## Computed density, Young's modulus and Poisson's ratio of crystals that contain lithium

I calculated density, Young's modulus and Poisson's ratio for 9 crystals that contain lithium with PET-OMAD-S, using UPET 0.3.1. The results are collected in the table below. The column with the mean atomic mass comes from the formulas, not from the calculations.

\begin{tabular}{lrrrrr}
\hline
crystal & structure & density (g/cm³) & Young's modulus (GPa) & Poisson's ratio & mean atomic mass (u) \\
\hline
Li7Mg & P-6m2 & 0.7 & 10.0 & 0.388 & 9 \\
LiMg3 & Fm-3m & 1.6 & 39.2 & 0.287 & 20 \\
Li2AlBS4 & I-4 & 2.2 & 64.0 & 0.309 & 22 \\
Li3PSe2S2 & Fmm2 & 2.7 & 25.3 & 0.364 & 34 \\
NaSrLiGeS4 & I-4 & 3.1 & 34.8 & 0.351 & 40 \\
BaSrLi2P2 & Imm2 & 3.6 & 73.4 & 0.202 & 50 \\
LiLuCu2 & Heusler & 7.9 & 16.9 & 0.458 & 77 \\
LiHfGa & P-6m2 & 8.6 & 125.0 & 0.248 & 85 \\
LiPd7 & Fm-3m & 11.0 & 139.5 & 0.364 & 94 \\
\hline
\end{tabular}

The highest Poisson's ratio in the table belongs to LiLuCu2 (0.458), the lowest to BaSrLi2P2 (0.202). On the whole, a higher Poisson's ratio goes with a lower Young's modulus in this table. This does not hold for LiPd7 and LiMg3. Although LiPd7 has the higher Poisson's ratio (0.364 against 0.287), its Young's modulus of 139.5 GPa is higher than that of LiMg3, 39.2 GPa.